Crystals of space group P3m1 that contain phosphorus: density, lattice parameter a and band gap

The table lists density, lattice parameter a and band gap for 10 crystals of space group P3m1 that contain phosphorus, calculated with optB88-vdW in SIESTA 5.4.2.

```
crystal    density (g/cm³)  a (Å)  band gap (eV)
AlGa2AsP2            3.774  3.977          1.052
AlGaIn4P6            4.104  4.120          0.468
Mn2PBr               4.241  3.893          0.000
GaInP2               4.251  4.065          0.347
GaBPN                4.259  3.228          0.480
SiPbP2               4.571  3.805          0.170
GaInAsP              4.737  4.134          0.000
In2AsP               4.900  4.304          0.000
In3P2N               5.010  4.025          0.000
In4SbAs2P            5.128  4.420          0.000
```

Crystals with a larger band gap mostly have a lower density. The tendency does not hold for SiPbP2 and Mn2PBr. Although the band gap of SiPbP2 (0.170 eV) is larger than that of Mn2PBr (0.000 eV), its density (4.571 g/cm³) is higher than that of Mn2PBr (4.241 g/cm³). Crystals that contain gallium (5 of them) average 0.469 eV in band gap. The remaining crystals average 0.034 eV.